The following table summarizes the distance to the site's neighbours, density of states near the Fermi level and substitution energy of 9 lead-doped crystals, as calculated with VASP at the PBEsol level.

| crystal | crystal structure | defect | mean distance to neighbours (Å) | DOS within 0.4 eV of the Fermi level (states/eV per atom) | substitution energy (eV) |
|---|---|---|---|---|---|
| HfTa2Nb3N6 | Amm2 | Pb-doped, cell of 24 atoms | 2.434 | 0.28 | 5.937 |
| ZrHfCN | R3m | Pb-doped, cell of 28 atoms | 2.472 | 0.25 | 7.555 |
| HfTaMoSi6 | P2 | Pb-doped, cell of 36 atoms | 2.879 | 0.34 | 6.015 |
| AuSb2 | Pa-3 | Pb-doped, cell of 24 atoms | 2.879 | 0.41 | 0.168 |
| InAgSe2 | R-3m | Pb-doped, cell of 28 atoms | 2.976 | 0.35 | 0.094 |
| Bi2SbSe3 | P-3m1 | Pb-doped, cell of 24 atoms | 3.071 | 0.50 | −0.705 |
| Mg2Hg | Pnma | Pb-doped, cell of 24 atoms | 3.092 | 0.35 | 0.698 |
| Al3In | I4/mmm | Pb-doped, cell of 32 atoms | 3.115 | 0.44 | 0.718 |
| ThSb2 | Cmme | Pb-doped, +1.5% biaxial strain in the (110) plane, cell of 24 atoms | 3.274 | 0.51 | 1.327 |

Among the crystals considered, Pb-doped ThSb2 has the largest distance to the site's neighbours, at 3.274 Å, while the smallest distance to the site's neighbours, 2.434 Å, is obtained for Pb-doped HfTa2Nb3N6. In most cases, the density of states near the Fermi level is higher where the distance to the site's neighbours is larger. An exception is found for Pb-doped InAgSe2 and Pb-doped AuSb2. The distance to the site's neighbours of Pb-doped InAgSe2 is larger (2.976 Å against 2.879 Å), yet its density of states near the Fermi level is lower (0.35 states/eV per atom against 0.41 states/eV per atom). A similar distance to the site's neighbours does not imply a similar density of states near the Fermi level, as shown by Pb-doped Bi2SbSe3 (3.071 Å, 0.50 states/eV per atom) and Pb-doped Mg2Hg (3.092 Å, 0.35 states/eV per atom). The mean distance to the site's neighbours amounts to 2.595 Å for the 3 crystals that contain hafnium and to 3.068 Å for the others.